Unnamed-code calculations at the r2SCAN+rVV10 level supplied the densities of states at the Fermi level of the 7 crystals of four elements collected here. These calculations start from structures that had already been relaxed with PBEsol. Unlike the other columns, the mean atomic mass comes straight from the formula rather than from the calculations.

```
crystal            mean atomic mass (u)  DOS at the Fermi level (states/eV per atom)
CoPtSiGe (Pmn2_1)                    89                                         0.16
PdPtSiGe (Pmn2_1)                   101                                         0.27
NiPtSiGe (Pmn2_1)                    89                                         0.29
Ti2NiSe2S2 (C2/m)                    54                                         0.29
Ti2MnSe2S2 (C2/m)                    53                                         0.34
Ti2FeSe2S2 (C2/m)                    53                                         0.52
MgTi2Se2S2 (C2/m)                    49                                         0.61
```

A higher density of states at the Fermi level generally goes with a lower mean atomic mass here, although individual crystals may not follow it. PdPtSiGe and CoPtSiGe do not fit the pattern. The density of states at the Fermi level of PdPtSiGe, 0.27 states/eV per atom, is higher than that of CoPtSiGe, 0.16 states/eV per atom, but its mean atomic mass is higher: 101 u versus 89 u. Those that contain sulfur, 4 in all, reach a mean density of states at the Fermi level of 0.44 states/eV per atom, while the remaining crystals average 0.24 states/eV per atom.